In the table that follows, 13 point defects in crystals that contain germanium are listed together with their maximum shift of a host atom and outward shift of the neighbours, as calculated with PBEsol in GPAW.

```
crystal   crystal structure                                                                                           defect  max. shift of a host atom (Å)  mean outward shift of neighbours (Å)
SiGe3                P2_1/m                                                              Ge-on-Si antisite, cell of 32 atoms                            0.0                                 0.041
SiGe9                   R3m                                                       Ge vacancy (site 2 of 9), cell of 29 atoms                            0.4                                −0.413
W4Si5Ge3                 Pm                                                 Si-on-W antisite (site 1 of 4), cell of 24 atoms                            0.2                                 0.017
SiGe7                  C2/m                                                       Ge vacancy (site 4 of 5), cell of 31 atoms                            0.5                                −0.379
GeO2                 P3_121                                                                      O vacancy, cell of 26 atoms                            0.4                                −0.276
MoSiGe                 Pnma                                                              Ge-on-Mo antisite, cell of 24 atoms                            0.2                                 0.068
Si3Ge                 P-4m2                                                      Si vacancy (next to 4 Si), cell of 63 atoms                            0.4                                −0.370
Si3Ge3N8                 Pm                                                        N vacancy (site 2 of 8), cell of 27 atoms                            0.3                                −0.089
TiPtGe                I-4m2                     Ti-on-Ge antisite, +0.8% biaxial strain in the (001) plane, cell of 24 atoms                            0.1                                −0.075
GeSe                    R3m                                                              Se-on-Ge antisite, cell of 32 atoms                            0.2                                 0.093
Si5Ge                  C2/m                                                       Si vacancy (site 3 of 3), cell of 35 atoms                            0.4                                −0.252
SiGe                   Amm2  Si vacancy (next to 3 Ge and 1 Si), +1.5% biaxial strain in the (10-10) plane, cell of 31 atoms                            0.3                                −0.099
SiGe15                 P3m1                                                      Ge vacancy (site 9 of 15), cell of 47 atoms                            0.6                                −0.472
```

Of all entries, the outward shift of the neighbours of the Se-on-Ge antisite in GeSe is the largest, with 0.093 Å. The outward shift of the neighbours of the Ge vacancy in SiGe15 is the smallest, with −0.472 Å. The maximum shift of a host atom tends to be smaller where the outward shift of the neighbours is larger. The tendency does not hold for the Ge-on-Mo antisite in MoSiGe and the Ti-on-Ge antisite in TiPtGe. Here the Ge-on-Mo antisite in MoSiGe has the larger outward shift of the neighbours (0.068 Å, against −0.075 Å for the Ti-on-Ge antisite in TiPtGe), but its maximum shift of a host atom, 0.2 Å, is larger than the 0.1 Å found for the Ti-on-Ge antisite in TiPtGe.